The table below lists the outward shift of the neighbours and defect formation energy of 16 aluminium vacancies, as they were calculated with SevenNet-0+D3(BJ) in SevenNet.

| crystal | crystal structure | defect | mean outward shift of neighbours (Å) | defect formation energy (eV) |
|---|---|---|---|---|
| Al5Ga3Sb4P4 | R3m | Al vacancy (site 3 of 5), cell of 47 atoms | -0.46 | 1.86 |
| CdAl2O4 | spinel | Al vacancy, cell of 27 atoms | 0.26 | 10.92 |
| Al2SbP | R3m | Al vacancy (next to 1 P and 3 Sb), cell of 27 atoms | -0.33 | 0.94 |
| Al2SbAs | P3m1 | Al vacancy (next to 1 As and 3 Sb), cell of 35 atoms | -0.31 | 1.05 |
| Al2GaSb3 | P3m1 | Al vacancy (site 1 of 2), cell of 23 atoms | -0.28 | 1.14 |
| Al2PN | R3m | Al vacancy (3-fold site), cell of 27 atoms | 0.34 | 3.19 |
| K2NaAlF6 | Fm-3m | Al vacancy, cell of 39 atoms | 0.01 | 16.84 |
| Al5SbAs3P | Cm | Al vacancy (next to 2 As and 2 P), cell of 29 atoms | -0.24 | 2.72 |
| Al6P5N | P31m | Al vacancy (site 1 of 3), cell of 35 atoms | 0.32 | 2.83 |
| LiAlSe2 | R-3m | Al vacancy, cell of 27 atoms | 0.15 | 4.17 |
| AlInO3 | R32 | Al vacancy, cell of 39 atoms | 0.23 | 11.35 |
| AlGa2N3 | P3m1 | Al vacancy (site 2 of 2), cell of 47 atoms | 0.28 | 9.54 |
| Al5InAs6 | P3m1 | Al vacancy (site 3 of 5), cell of 47 atoms | -0.26 | 2.51 |
| Al8Te4SeS3 | – | Al vacancy (site 3 of 4), sheet, cell of 31 atoms | -0.39 | 0.25 |
| Al2In3P5 | Imm2 | Al vacancy, cell of 29 atoms | -0.29 | 3.46 |
| YSc2AlN4 | R3m | Al vacancy, cell of 31 atoms | 0.14 | 7.57 |

Among the crystals of the table, the Al vacancy in Al2PN had the largest outward shift of the neighbours, at 0.34 Å, and the Al vacancy in Al5Ga3Sb4P4 the smallest, at -0.46 Å. The outward shift of the neighbours and the defect formation energy went largely together: a larger outward shift of the neighbours usually came with a higher defect formation energy. An exception was found in the Al vacancy in Al2PN and the Al vacancy in K2NaAlF6. Although the outward shift of the neighbours was larger for the Al vacancy in Al2PN (0.34 Å) than for the Al vacancy in K2NaAlF6 (0.01 Å), the defect formation energy of the Al vacancy in Al2PN was lower: 3.19 eV against 16.84 eV. The Al vacancy in Al6P5N and the Al vacancy in YSc2AlN4 also ran against the tendency. The Al vacancy in Al6P5N had the larger outward shift of the neighbours, 0.32 Å against 0.14 Å, but its defect formation energy was lower, 2.83 eV compared with 7.57 eV. Averaged over the 4 crystals that contain nitrogen, the outward shift of the neighbours came to 0.27 Å, against -0.16 Å for the remaining crystals. Only neutral defects were considered, with energies defined for exchange of atoms with the pure elements.